We calculated the minimum direct gaps for 6 crystals of space group P4mm that contain oxygen with HSE06 in VASP, and the results are listed below. The crystal structures themselves come from an earlier relaxation with r2SCAN+D3(BJ), a separate method. Unlike the other columns, the mean atomic mass is not calculated from the crystal structure but from the formula alone.

```
crystal  mean atomic mass (u)  minimum direct gap (eV)
MgSnO3                  38.20                     2.98
MgSn3O4                 55.55                     2.39
MgTiO3                  24.03                     4.98
MgZrO3                  32.71                     4.13
ZnSnO2                  54.02                     1.89
MgGeO3                  28.99                     4.41
```

- There is a tendency here: a higher mean atomic mass usually goes along with a smaller minimum direct gap.
- MgSn3O4 and ZnSnO2 go against this. With 55.55 u, MgSn3O4 has the higher mean atomic mass (for ZnSnO2 it is 54.02 u), but the minimum direct gap of MgSn3O4, 2.39 eV, is larger than that of ZnSnO2, 1.89 eV.
- We can split the table into two groups: 3 crystals that contain tin, with a mean minimum direct gap of 2.42 eV, and the rest, with a mean of 4.51 eV.
- The minimum direct gap runs from 1.89 eV for ZnSnO2 up to 4.98 eV for MgTiO3.